# Densities of states near the Fermi level of crystals of space group P6_3/mmc

The calculations cover 10 crystals of space group P6_3/mmc. They were run with LDA in Elk. The table collects the resulting densities of states near the Fermi level. These calculations use structures that were relaxed with r2SCAN. Note the difference in origin: the mean atomic mass is set by the formula, while the other values are calculated.

```
crystal  DOS within 0.2 eV of the Fermi level (states/eV per atom)  mean atomic mass (u)
AlPt2                                                         0.34                   139
TiN                                                           0.50                    31
Cr2AlC                                                        0.83                    36
Ti2GeC                                                        0.41                    45
NiSb                                                          0.72                    90
Zr2AlC                                                        0.35                    55
TiSb                                                          1.40                    85
ScSb                                                          0.12                    83
TiGe                                                          0.31                    60
GaSe                                                          0.40                    74
```

The range of the density of states near the Fermi level runs from 0.12 states/eV per atom for ScSb to 1.40 states/eV per atom for TiSb. There is no clear tendency linking the mean atomic mass to the density of states near the Fermi level here.